### Computed band gap and volume per atom for a set of crystals of space group I4/mcm

The table lists the band gap and volume per atom of 16 crystals of space group I4/mcm, which I calculated with r2SCAN in GPAW.

```
crystal   band gap (eV)  volume per atom (Å³)
LiInTe2            0.87                29.913
Ta5SiB2            0.00                13.996
KClF4              3.98                16.636
AgAuI2             0.00                28.384
MgPbS2             0.30                21.896
TlAgI2             1.88                34.413
NaInTe2            1.02                31.629
KInTe2             1.36                34.931
AlGaSe2            0.32                23.648
RbInTe2            1.48                37.191
Cs3MgBr5           4.57                40.487
Ti5SiB2            0.00                13.377
WSb2               0.00                20.909
Mo2B               0.00                12.155
GaInSe2            0.00                25.968
WAs2               0.00                16.811
```

The series LiInTe2 0.87 eV, NaInTe2 1.02 eV, KInTe2 1.36 eV, RbInTe2 1.48 eV changes a single element down its group, and the band gap rises step by step. Crystals with a larger volume per atom mostly have a larger band gap as well. AgAuI2 and KClF4 go against this. AgAuI2 has the larger volume per atom of the two (28.384 Å³ against 16.636 Å³), but its band gap of 0.00 eV is smaller than the 3.98 eV of KClF4. The volume per atom hardly separates KClF4 (16.636 Å³) from WAs2 (16.811 Å³), but the band gap does, at 3.98 eV and 0.00 eV.